**Mean nearest-neighbour distance, Debye temperature, Poisson's ratio and formation energy of crystals of space group Cmc2_1 that contain selenium**

To get a feel for how such data can be read, we start from a table of 6 crystals of space group Cmc2_1 that contain selenium. Their mean nearest-neighbour distance, Debye temperature, Poisson's ratio and formation energy were calculated with PET-MAD-S 1.6 in UPET.

| crystal | mean nearest-neighbour distance (Å) | elastic Debye temperature (K) | Poisson's ratio | formation energy (eV/atom) |
|---|---|---|---|---|
| K2SeS2 | 2.648 | 230.15 | 0.2457 | -0.9922 |
| CsKSe3 | 2.817 | 154.00 | 0.2516 | -0.9869 |
| Ba2YScSe5 | 2.836 | 230.13 | 0.2647 | -2.2496 |
| Mg3Se2S | 2.496 | 283.17 | 0.3424 | -1.5413 |
| Ag2SnTe2Se | 2.689 | 139.45 | 0.3884 | -0.1936 |
| Ag2SnSeS2 | 2.465 | 151.88 | 0.4077 | -0.3193 |

Of all the crystals listed, Mg3Se2S has the highest Debye temperature (283.17 K) and Ag2SnTe2Se the lowest (139.45 K). The formation energy and the Debye temperature generally move in opposite directions here: where the formation energy is higher, the Debye temperature is usually lower. We should not expect the rule to hold for every pair. For K2SeS2 and Ba2YScSe5, the formation energy values are -0.9922 eV/atom and -2.2496 eV/atom, so K2SeS2 has the higher one, but the Debye temperature values are 230.15 K and 230.13 K, and the Debye temperature of K2SeS2 is higher.